Summary of mean nearest-neighbour distance and surface energy for films with (0001) faces

Listed are 17 films with (0001) faces with their mean nearest-neighbour distance and surface energy, as calculated by SevenNet-l3i5 in SevenNet 0.13.0.

```
crystal,crystal structure,film,mean nearest-neighbour distance (Å),surface energy (J/m²)
Fe3Re(0001),P6_3/mmc,8.0 Å,2.482,2.29
Ta2Co9Mo(0001),R-3m,18.4 Å,2.484,2.16
Al2Ni9Ge(0001),P-3m1,18.3 Å,2.491,1.90
Fe(0001),hcp,9.6 Å,2.465,1.86
Mn3Ge(0001),P6_3/mmc,6.2 Å,2.524,1.81
Al2O3(0001),R-3c,10.8 Å,1.816,1.54
NiSi2(0001),CdI2 type,5.3 Å,2.403,1.41
TaGe2(0001),P6_222,17.9 Å,2.687,1.31
Y2O3(0001),R-3c,15.2 Å,2.209,1.27
Al3Cu2(0001),P-3m1,15.0 Å,2.478,1.24
MgSiO3(0001),R-3,13.7 Å,1.826,0.98
ScCd3(0001),P6_3/mmc,12.0 Å,3.045,0.67
La2O3(0001),P-3m1,12.1 Å,2.436,0.63
HfCu2P2(0001),P-3m1,12.1 Å,2.344,0.63
Mg2Pt3O8(0001),R-3m,9.7 Å,2.044,0.54
Li2MnO2(0001),P-3m1,15.7 Å,2.037,0.48
Nb3Te4(0001),P6_3/m,3.6 Å,2.783,0.37
```

Values of the surface energy range from 0.37 J/m² for Nb3Te4(0001) to 2.29 J/m² for Fe3Re(0001). No clear relation between the surface energy and the mean nearest-neighbour distance is found in this table.